Table of computed band gap and ionisation energy for films with (111) faces

The table below lists the band gap and ionisation energy of 11 films with (111) faces. All values were calculated with PBEsol in VASP. The calculations rest on crystal structures obtained beforehand by relaxation with PBE.

| crystal | crystal structure | film | band gap (eV) | ionisation energy (eV) |
|---|---|---|---|---|
| Si(111) | diamond | 18.9 Å, H-capped | 0.7 | 4.687 |
| Cu2O(111) | Pn-3m | 7.5 Å | 0.5 | 4.943 |
| Mg2Sn(111) | antifluorite | 15.7 Å | 0.2 | 3.388 |
| Cd3Br2F4(111) | – | 10 Å, Br at the surface | 2.0 | 7.131 |
| Rb2TeCl6(111) | Fm-3m | 18.3 Å | 2.7 | 6.232 |
| Cs2TeCl6(111) | Fm-3m | 12.5 Å | 2.8 | 6.151 |
| Ge(111) | diamond | 13.3 Å, H-capped | 0.2 | 4.429 |
| SrH2(111) | fluorite | 10.2 Å | 1.4 | 4.097 |
| CdF2(111) | – | 10 Å, F at the surface | 3.0 | 8.315 |
| Cs2SnI6(111) | Fm-3m | 20.9 Å | 0.4 | 5.722 |
| K2PtCl6(111) | Fm-3m | 17.3 Å | 1.8 | 6.688 |

The ionisation energy and the band gap vary largely in the same direction: a higher ionisation energy usually coincides with a larger band gap. Cs2SnI6(111) and SrH2(111) do not follow the tendency. The ionisation energy is 5.722 eV for Cs2SnI6(111) and 4.097 eV for SrH2(111), so higher for Cs2SnI6(111), while the band gap of Cs2SnI6(111) (0.4 eV) is smaller than that of SrH2(111) (1.4 eV). The highest ionisation energy in the table belongs to CdF2(111), with 8.315 eV. The lowest ionisation energy is that of Mg2Sn(111), with 3.388 eV.